Each row gives the calculated shear modulus and density for one of 9 crystals of space group R3m. The calculations used PBEsol, run in the unnamed code.

\begin{tabular}{lrr}
\hline
crystal & shear modulus (GPa) & density (g/cm³) \\
\hline
Rb4CdAsP & 6.98 & 3.29 \\
In7As6P & 26.92 & 5.48 \\
BiSb7 & 25.21 & 7.18 \\
AlGa3Sb3P & 33.39 & 4.98 \\
MgGaInSe4 & 16.00 & 4.93 \\
ZnGaIn3CdO8 & 53.38 & 6.73 \\
Hg5TeSeS3 & 14.08 & 7.81 \\
Al2BiP & 29.12 & 4.76 \\
Ga3In2As2P3 & 38.06 & 4.88 \\
\hline
\end{tabular}

The shear modulus and the density show no evident connection here. The 4 crystals that contain gallium have a mean shear modulus of 35.21 GPa, against 20.46 GPa for the others.